The following entries cover 11 crystals of space group Cmcm. Their density, volume per atom and band gap are calculated values, obtained with AM05 in SIESTA.

| crystal | density (g/cm³) | volume per atom (Å³) | band gap (eV) |
|---|---|---|---|
| RbBF4 | 2.6 | 18.2 | 7.772 |
| MgTi2O5 | 3.6 | 11.4 | 2.835 |
| NaCu2Br3 | 3.9 | 27.7 | 1.861 |
| NaAgS | 4.3 | 21.0 | 1.693 |
| BaSi | 4.5 | 30.4 | 0.000 |
| ScCu | 5.3 | 16.9 | 0.000 |
| SrTlI3 | 5.3 | 41.8 | 3.357 |
| AgPbI3 | 6.6 | 34.9 | 1.461 |
| TiCu | 6.7 | 13.7 | 0.000 |
| AgHgS | 7.6 | 24.7 | 0.000 |
| NiCu2Sn | 9.5 | 13.4 | 0.000 |

As a rule, though not without exceptions, the crystals whose density is higher have the smaller band gap. One exception is AgPbI3: its density of 6.6 g/cm³ is higher than the 4.5 g/cm³ of BaSi, but its band gap, 1.461 eV, is larger than that of BaSi, 0.000 eV.